Computed effective electron mass and band gap of crystals that contain oxygen

The following 19 crystals that contain oxygen were calculated with PBEsol. The program was GPAW. The table shows their effective electron mass and band gap. The mean atomic mass is not a result of the calculations. It follows directly from the formula.

\begin{tabular}{lrrrr}
\hline
crystal & structure & electron mass (mₑ) & band gap (eV) & mean atomic mass (u) \\
\hline
CdGeO3 & R-3c & 0.18 & 1.08 & 46.6 \\
GeSnCO & R3m & 0.25 & 0.37 & 54.8 \\
Mg5CdO6 & C2/m & 0.32 & 2.87 & 27.5 \\
LuAlO3 & R3c & 0.38 & 5.09 & 50.0 \\
CaTiPb2O6 & P4mm & 0.39 & 0.61 & 59.8 \\
Ca2HfSnO6 & P4mm & 0.42 & 3.27 & 47.3 \\
K4SnO4 & P-1 & 0.45 & 2.45 & 37.7 \\
GaCuO2 & P6\_3/mmc & 0.46 & 0.90 & 41.3 \\
Y2ScInO6 & R3 & 0.47 & 3.83 & 43.4 \\
NbPb2SbO6 & Pmm2 & 0.50 & 0.60 & 72.5 \\
Ag3PO3 & R3c & 0.54 & 1.24 & 57.5 \\
SiO2 & R32 & 0.57 & 5.57 & 20.0 \\
Ti2SnPb3O9 & P4/mmm & 0.69 & 1.71 & 65.3 \\
TiSiSn2O8 & Cmm2 & 1.34 & 1.97 & 36.8 \\
TiNi2SnO6 & R3 & 1.68 & 1.00 & 38.0 \\
ScTaSiGeO8 & I-4m2 & 1.80 & 3.78 & 37.9 \\
Ba4ZrTi2SnO12 & Pmm2 & 2.27 & 2.71 & 52.3 \\
HfMoO5 & C2 & 2.27 & 1.89 & 50.6 \\
Ce2CdHgO6 & R32 & 2.27 & 2.01 & 68.9 \\
\hline
\end{tabular}

In band gap, Y2ScInO6 and ScTaSiGeO8 are nearly alike, at 3.83 eV and 3.78 eV. In effective electron mass they differ clearly, at 0.47 mₑ and 1.80 mₑ. The table gives no sign of a clear link between the band gap and the effective electron mass.